Band gaps across a set of crystals that contain aluminium

In VASP 6.6.1, with r2SCAN, the band gaps were calculated for 11 crystals that contain aluminium, and the table reports the results. Relaxation of the crystal structures had been done beforehand with PBEsol. From the formula alone follows the mean atomic mass, which is therefore not a calculated quantity.

\begin{tabular}{lrrr}
\hline
crystal & structure & mean atomic mass (u) & band gap (eV) \\
\hline
NbCr2AlSe6 & R3 & 69.77 & 0.0 \\
Al6SbN5 & P3m1 & 29.47 & 0.0 \\
Al4Ni3Cu2Pt & P3m1 & 60.62 & 0.0 \\
HfVAl2Sb2 & F222 & 87.82 & 0.0 \\
ZnAl4CuO8 & F-43m & 26.06 & 0.0 \\
AlCuSb2P2 & C2 & 66.00 & 0.3 \\
Al2Ga3Sb5 & Imm2 & 87.19 & 0.8 \\
MnAl2Te4 & Fmm2 & 88.47 & 1.0 \\
Al2Ga2SbAs3 & C2 & 67.49 & 1.2 \\
Sc2AlInO6 & R3 & 32.77 & 4.2 \\
AlTlF4 & P4/mmm & 51.23 & 4.8 \\
\hline
\end{tabular}

Between the band gap and the mean atomic mass, no clear relation can be seen in these results.